This table covers 11 crystals that contain gold. For each of them it gives the mean nearest-neighbour distance and c-axis product of resistivity and mean free path. The values come from PBEsol calculations run in VASP.

| crystal | mean nearest-neighbour distance (Å) | c-axis product of resistivity and mean free path (×10⁻¹⁶ Ω m²) |
|---|---|---|
| In2AuPd2 (P3m1) | 2.669 | 17.01 |
| LaAu2Ge2 (I4/mmm) | 2.696 | 14.38 |
| GaAuPdSb (P3m1) | 2.659 | 13.96 |
| Ag2AuSn (P3m1) | 2.881 | 11.78 |
| AgAu (P3m1) | 2.858 | 11.69 |
| InCu2Au (P3m1) | 2.601 | 11.52 |
| Na2Au (I4/mcm) | 2.947 | 8.90 |
| InAuSn2 (P4/mmm) | 3.167 | 8.71 |
| CuAu2 (I4/mcm) | 2.552 | 8.46 |
| LiAu (NiAs type) | 2.641 | 7.80 |
| AuRu (WC type) | 2.760 | 4.39 |

The largest c-axis product of resistivity and mean free path in the table belongs to In2AuPd2, with 17.01 ×10⁻¹⁶ Ω m². The smallest belongs to AuRu, with 4.39 ×10⁻¹⁶ Ω m². A crystal's c-axis product of resistivity and mean free path gives no clear hint of its mean nearest-neighbour distance in this set.